Here you will find calculated values of the maximum zone-centre phonon frequency without LO shift, band gap and mean nearest-neighbour distance for 8 crystals that contain magnesium. The calculations were done with SCAN in VASP. Unlike the other columns, the mean atomic mass was not calculated but taken from the formula of each crystal.

```json
[
  {"crystal": "KMgCl3", "structure": "cubic perovskite", "max. phonon at Γ, no LO shift (cm⁻¹)": 284.74, "band gap (eV)": 5.3, "mean nearest-neighbour distance (Å)": 2.674, "mean atomic mass (u)": 34.0},
  {"crystal": "MgO", "structure": "zinc blende", "max. phonon at Γ, no LO shift (cm⁻¹)": 518.85, "band gap (eV)": 4.3, "mean nearest-neighbour distance (Å)": 1.969, "mean atomic mass (u)": 20.2},
  {"crystal": "MgS", "structure": "zinc blende", "max. phonon at Γ, no LO shift (cm⁻¹)": 343.36, "band gap (eV)": 4.2, "mean nearest-neighbour distance (Å)": 2.443, "mean atomic mass (u)": 28.2},
  {"crystal": "MgO", "structure": "P6_3/mmc", "max. phonon at Γ, no LO shift (cm⁻¹)": 557.38, "band gap (eV)": 4.1, "mean nearest-neighbour distance (Å)": 2.003, "mean atomic mass (u)": 20.2},
  {"crystal": "MgTe", "structure": "zinc blende", "max. phonon at Γ, no LO shift (cm⁻¹)": 240.62, "band gap (eV)": 3.0, "mean nearest-neighbour distance (Å)": 2.794, "mean atomic mass (u)": 76.0},
  {"crystal": "Mg2Si", "structure": "antifluorite", "max. phonon at Γ, no LO shift (cm⁻¹)": 290.79, "band gap (eV)": 0.4, "mean nearest-neighbour distance (Å)": 2.733, "mean atomic mass (u)": 25.6},
  {"crystal": "Mg2Sn", "structure": "antifluorite", "max. phonon at Γ, no LO shift (cm⁻¹)": 221.16, "band gap (eV)": 0.0, "mean nearest-neighbour distance (Å)": 2.927, "mean atomic mass (u)": 55.8},
  {"crystal": "Mg2Pb", "structure": "antifluorite", "max. phonon at Γ, no LO shift (cm⁻¹)": 207.57, "band gap (eV)": 0.0, "mean nearest-neighbour distance (Å)": 2.967, "mean atomic mass (u)": 85.3}
]
```

As a general tendency, the maximum zone-centre phonon frequency without LO shift is lower where the mean nearest-neighbour distance is larger. Compare MgO (P6_3/mmc) with MgO (zinc blende). Although MgO (P6_3/mmc) has the larger mean nearest-neighbour distance (2.003 Å, against 1.969 Å for MgO (zinc blende)), its maximum zone-centre phonon frequency without LO shift of 557.38 cm⁻¹ is higher than the 518.85 cm⁻¹ of MgO (zinc blende). The maximum zone-centre phonon frequency without LO shift ranges from 207.57 cm⁻¹ for Mg2Pb to 557.38 cm⁻¹ for MgO (P6_3/mmc).